Using SevenNet-0 as implemented in SevenNet 0.13.0, the defect formation energy, maximum shift of a host atom and outward shift of the neighbours were calculated for 10 tin vacancies. The results are shown below.

| crystal | crystal structure | defect | defect formation energy (eV) | max. shift of a host atom (Å) | mean outward shift of neighbours (Å) |
|---|---|---|---|---|---|
| SnTe | rock salt | Sn vacancy, cell of 31 atoms | −0.1 | 0.05 | 0.045 |
| PtSn4 | Ccce | Sn vacancy, cell of 29 atoms | 0.5 | 0.29 | 0.203 |
| Ag12Sn3Sb | Pmm2 | Sn vacancy (site 1 of 3), cell of 31 atoms | 1.0 | 0.10 | −0.073 |
| Si5Sn | P2/m | Sn vacancy, cell of 23 atoms | 1.4 | 0.62 | −0.427 |
| CuPtSn2 | P-6m2 | Sn vacancy (next to 6 Pt), cell of 31 atoms | 2.1 | 0.14 | 0.092 |
| SiGeSnN4 | Pm | Sn vacancy (site 1 of 2), cell of 27 atoms | 6.4 | 0.50 | −0.173 |
| SnO2 | P4_2/mnm | Sn vacancy, cell of 23 atoms | 6.6 | 0.11 | 0.074 |
| HfSiSn2O8 | Immm | Sn vacancy, cell of 23 atoms | 10.1 | 0.29 | 0.120 |
| SnSiO4 | I4_1/amd | Sn vacancy, cell of 35 atoms | 11.0 | 0.11 | 0.101 |
| HfSn3O8 | Pmmm | Sn vacancy (site 1 of 3), cell of 23 atoms | 11.6 | 0.10 | 0.076 |

- The largest outward shift of the neighbours in the table is that of the Sn vacancy in PtSn4, at 0.203 Å. At the other end stands the Sn vacancy in Si5Sn, with −0.427 Å.
- The defect formation energy does not follow the outward shift of the neighbours in any clear way for these crystals.
- Splitting the table helps: the 4 crystals that contain silicon average −0.095 Å in outward shift of the neighbours, while the others average 0.070 Å.